## Crystals of four elements, maximum zone-centre phonon frequency without LO shift, volume per atom and formation energy

For 12 crystals of four elements, we calculated the maximum zone-centre phonon frequency without LO shift, volume per atom and formation energy with PET-MAD-S 1.6, using UPET. The results are collected in the following table.

```
crystal             max. phonon at Γ, no LO shift (cm⁻¹)  volume per atom (Å³)  formation energy (eV/atom)
LiScBr2N2 (P2_1/c)                               1883.53                  23.6                     -1.1508
Ga4BSb3As2 (R3m)                                  588.05                  24.2                     -0.1354
Ti3Ta2CN4 (Cm)                                    652.79                  10.3                     -1.3393
Hf2Ti2SeS7 (Cm)                                   362.43                  21.7                     -1.6373
CdHg2Te2S (P3m1)                                  236.15                  32.1                     -0.3498
TiTaNbC3 (P3m1)                                   604.02                  10.9                     -0.8557
Al3B2AsN6 (P3m1)                                 1064.34                   9.4                     -0.7545
Ga3InSb2N2 (R3m)                                  608.34                  20.5                      0.1070
AlGaSbP (Cm)                                      387.68                  24.5                     -0.3664
AlGaSbN (Pmm2)                                    735.71                  18.2                     -0.2271
MgBeHg2Te4 (P3m1)                                 457.99                  31.8                     -0.4280
Cd2SnTeSe2 (Imm2)                                 135.53                  26.0                     -0.4898
```

In most cases, the crystal with the larger volume per atom has the lower maximum zone-centre phonon frequency without LO shift. LiScBr2N2 and TiTaNbC3 go against this tendency. With a volume per atom of 23.6 Å³, LiScBr2N2 is above TiTaNbC3 (10.9 Å³), while the maximum zone-centre phonon frequency without LO shift of LiScBr2N2, 1883.53 cm⁻¹, is higher than that of TiTaNbC3, 604.02 cm⁻¹.